This table gives calculated values of the lattice parameters a for 10 crystals of the Cu3Au type. The calculations were carried out with optB88-vdW in CP2K. While the other quantities were calculated, the mean atomic mass is obtained simply from the formula.

```
crystal	a (Å)	mean atomic mass (u)
ScAl3	4.11	31.48
Al3Ag	4.10	47.20
Rb3Sr	6.80	86.01
NbRu3	3.91	99.03
ZnPt3	3.94	162.66
ZrIr3	3.98	166.97
NbIr3	3.93	167.39
YPt3	4.13	168.54
AgPt3	4.01	173.28
LuPt3	4.08	190.05
```

For the crystals listed, the mean atomic mass and the lattice parameter a appear to vary independently of each other. The largest lattice parameter a in the table belongs to Rb3Sr (6.80 Å), while NbRu3 has the smallest (3.91 Å).